### Results: volume per atom, band gap and density of states near the Fermi level of crystals that contain lutetium

Listed below are 12 crystals that contain lutetium and their volume per atom, band gap and density of states near the Fermi level, each computed in CP2K 2026.2 with PBE.

```
crystal              volume per atom (Å³)  band gap (eV)  DOS within 0.2 eV of the Fermi level (states/eV per atom)
LuTe (rock salt)                     27.8          0.000                                                        0.6
LuS (rock salt)                      19.4          0.000                                                        0.4
LuScMn2O6 (P-3m1)                    11.9          0.000                                                        0.1
LuS (zinc blende)                    26.4          0.000                                                        0.5
Lu4Sb2O (I4/mmm)                     23.1          0.000                                                        0.5
LuCu2Si2 (I4/mmm)                    15.5          0.000                                                        0.2
LuRh2 (cubic Laves)                  17.5          0.000                                                        0.6
LuNiBC (P4/nmm)                      11.5          0.000                                                        0.2
Lu2YAlO6 (P4/mmm)                    14.6          0.000                                                        0.9
LuBi (rock salt)                     30.5          0.000                                                        0.1
LuYBiSb (R3m)                        30.2          0.000                                                        0.2
LuCo2SiGe (I4mm)                     14.8          0.000                                                        0.5
```

When the volume per atom is compared with the density of states near the Fermi level across the table, no systematic trend emerges. The volumes per atom range from 11.5 Å³ for LuNiBC to 30.5 Å³ for LuBi.

It should be kept in mind that PBE usually underestimates band gaps relative to measured values.